We calculated the surface energy and minimum direct gap of 9 films with (110) faces with PBE, using FLEUR MaX-R8.1. The results are given in the table.

| crystal | crystal structure | film | surface energy (J/m²) | minimum direct gap (eV) |
|---|---|---|---|---|
| MgO(110) | rock salt | 6.0 Å | 2.086 | 1.968 |
| LaH3(110) | Fm-3m | 9.8 Å | 0.758 | 0.775 |
| CaSe(110) | rock salt | 4.2 Å | 0.632 | 2.546 |
| Ba2AgSb(110) | Heusler | 14.8 Å | 0.424 | 0.465 |
| NaCl(110) | rock salt | 8.1 Å | 0.312 | 4.326 |
| KCl(110) | CsCl type | 8.1 Å | 0.185 | 4.187 |
| CsH(110) | CsCl type | 16.3 Å | 0.152 | 2.747 |
| Rb2BrCl(110) | P4/mmm | 5.8 Å | 0.145 | 3.949 |
| Na2ClF(110) | P4/mmm | 13.3 Å | 0.034 | 4.994 |

At 2.086 J/m², the surface energy of MgO(110) is the highest in the set. The surface energy of Na2ClF(110) is the lowest, at 0.034 J/m². The surface energy tends to fall as the minimum direct gap rises. For MgO(110) and Ba2AgSb(110) the order is not as expected. MgO(110) has a larger minimum direct gap (1.968 eV against 0.465 eV) and a higher surface energy (2.086 J/m² against 0.424 J/m²). The mean surface energy is 0.169 J/m² over the 4 crystals that contain chlorine and 0.810 J/m² over the remaining ones.